Mean nearest-neighbour distance, work function and surface energy: results for films that contain carbon

Below are 9 films that contain carbon with their mean nearest-neighbour distance, work function and surface energy. We computed them with PBE, using GPAW 26.7.0.

| crystal | crystal structure | film | mean nearest-neighbour distance (Å) | work function (eV) | surface energy (J/m²) |
|---|---|---|---|---|---|
| GeSiC2(11-20) | R3m | 4.8 Å | 1.677 | 4.94 | 1.702 |
| GeC(11-20) | R-3m | 4.9 Å | 1.709 | 4.67 | 1.387 |
| Si4C(110) | C2/m | 4.8 Å | 2.041 | 4.64 | 0.916 |
| Si2Ge3C3(11-20) | P3m1 | 8.2 Å | 1.931 | 4.59 | 0.712 |
| MoC(10-10) | NiAs type | 12.6 Å | 2.158 | 4.44 | 2.148 |
| V2AlC(10-10) | P6_3/mmc | 5.0 Å | 2.165 | 4.27 | 2.762 |
| Ta2C(10-10) | CdI2 type | 8.1 Å | 2.152 | 3.72 | 3.605 |
| TaNbC2(110) | P4/mmm | 6.7 Å | 2.164 | 3.49 | 1.505 |
| TiNbC(11-20) | P3m1 | 7.7 Å | 2.079 | 3.28 | 2.721 |

Across the table, the work function ranges from 3.28 eV for TiNbC(11-20) to 4.94 eV for GeSiC2(11-20). The work function and the mean nearest-neighbour distance mostly run against each other: a larger work function usually means a smaller mean nearest-neighbour distance. Not all crystals follow this. V2AlC(10-10) has a larger work function than TiNbC(11-20), 4.27 eV against 3.28 eV. Its mean nearest-neighbour distance, 2.165 Å, is still larger than the 2.079 Å of TiNbC(11-20).